Here are 9 tungsten-doped crystals with their substitution energy, distance to the site's neighbours, change in volume per atom and maximum atomic spin moment. The values were calculated with r2SCAN+rVV10, using the unnamed plane-wave code.

```
crystal,crystal structure,defect,substitution energy (eV),mean distance to neighbours (Å),change in volume (%),max. spin moment of an atom (μB)
LaVO4,P2_1/c,"W-doped, cell of 24 atoms",2.583,1.804,1.09,0.70
PbSb2O6,P-31m,"W-doped, cell of 54 atoms",-1.601,1.966,-0.24,0.38
SiC,P6_3mc,"W-doped, cell of 32 atoms",4.752,2.023,2.53,0.90
InCuSe2,I-42d,"W-doped, cell of 40 atoms",3.333,2.432,-0.84,0.69
ZrS2,CdI2 type,"W-doped, cell of 27 atoms",4.498,2.463,-2.34,1.11
Co,fcc,"W-doped, cell of 27 atoms",1.425,2.521,1.64,1.96
CrIr3,Cu3Au type,"W-doped, cell of 32 atoms",-0.442,2.699,0.74,2.44
GeBi2Te4,R-3m,"W-doped, cell of 28 atoms",2.051,2.836,-1.63,2.11
PbTe,rock salt,"W-doped, cell of 32 atoms",4.146,2.905,-1.94,2.64
```

Knowing the substitution energy of a crystal here tells you little about its change in volume per atom. W-doped SiC has the highest substitution energy in the table, at 4.752 eV. The lowest substitution energy belongs to W-doped PbSb2O6, at -1.601 eV.

We treat the defects as neutral, and the energies assume atoms are exchanged with the pure elements.